We report calculated minimum direct gap and density for 14 crystals of three elements. Calculations used r2SCAN in the unnamed plane-wave code.

| crystal | structure | minimum direct gap (eV) | density (g/cm³) |
|---|---|---|---|
| ZrTiSe4 | Pmmn | 0.5 | 4.7 |
| ZnCdTe2 | R3m | 1.2 | 5.6 |
| Sc2SeC | R3m | 1.0 | 3.5 |
| ZnCdAs4 | F222 | 1.3 | 5.7 |
| TiCoSb | half-Heusler | 1.9 | 7.6 |
| SrMgO4 | I422 | 3.5 | 4.2 |
| CaWO4 | I4_1/amd | 4.9 | 5.3 |
| SrAg2S2 | I4_1/amd | 2.5 | 5.1 |
| ZrTiSe4 | P-4m2 | 0.3 | 5.5 |
| Sn3PbO8 | Cmmm | 0.9 | 7.6 |
| KTaO3 | Amm2 | 3.3 | 7.0 |
| Na4HgSb2 | R-3m | 1.2 | 3.8 |
| Te3SeO12 | P4/m | 0.2 | 5.6 |
| VFeP | half-Heusler | 1.3 | 6.1 |

Within this table, minimum direct gap does not follow density in any evident way.